### Calculated work function and density of states near the Fermi level for films that contain tungsten

Collected here are 8 films that contain tungsten together with their work function and density of states near the Fermi level, as calculated in VASP 6.6.1 with LDA. All structures had been relaxed with r2SCAN before the properties were calculated with a different method.

| crystal | crystal structure | film | work function (eV) | DOS within 0.2 eV of the Fermi level (states/eV per atom) |
|---|---|---|---|---|
| ReW3(010) | Immm | 4.4 Å | 4.88 | 0.9 |
| WMo2(0001) | CdI2 type | 13.6 Å | 4.35 | 0.8 |
| IrW(001) | Pmma | 14.4 Å | 5.43 | 0.8 |
| HfWC(11-20) | P3m1 | 7.7 Å | 3.78 | 0.7 |
| WMo(001) | Imma | 17.8 Å | 4.95 | 0.7 |
| VWGe4(110) | C2/m | 12.2 Å | 5.05 | 0.6 |
| WMoSi3Ge(010) | Amm2 | 9.1 Å | 4.56 | 0.5 |
| NbWCN(11-20) | P3m1 | 8.7 Å | 4.62 | 0.5 |

Knowing the density of states near the Fermi level of one of these crystals tells us little about its work function.